## Density, mean nearest-neighbour distance and band gap across a set of crystals that contain zinc

I ran LDA+U calculations in SIESTA 5.4.2 for 8 crystals that contain zinc, and the table gives the resulting density, mean nearest-neighbour distance and band gap.

| crystal | structure | density (g/cm³) | mean nearest-neighbour distance (Å) | band gap (eV) |
|---|---|---|---|---|
| VZnF5 | C2/c | 4.167 | 1.9135 | 2.114 |
| TiZnO3 | R-3 | 5.320 | 1.9111 | 3.253 |
| MgV2ZnF10 | C2 | 3.772 | 1.9112 | 2.121 |
| HfZnO3 | R-3 | 8.787 | 2.0086 | 4.290 |
| ZnF2 | rutile | 5.148 | 1.9880 | 3.898 |
| ZnO | rock salt | 7.253 | 2.1041 | 1.278 |
| ZrZnO3 | R-3 | 6.062 | 2.0226 | 3.953 |
| CaZnC2O6 | R-3 | 3.676 | 1.4733 | 4.141 |

There was a general tendency for a higher density to go with a larger mean nearest-neighbour distance. This did not hold for TiZnO3 compared with VZnF5. With a higher density of 5.320 g/cm³ against 4.167 g/cm³, TiZnO3 still had a smaller mean nearest-neighbour distance, 1.9111 Å against 1.9135 Å. In terms of mean nearest-neighbour distance, ZnO was at the top with 2.1041 Å and CaZnC2O6 at the bottom with 1.4733 Å. Down one group, the mean nearest-neighbour distance did not move consistently in one direction, as the series TiZnO3 1.9111 Å, ZrZnO3 2.0226 Å, HfZnO3 2.0086 Å showed.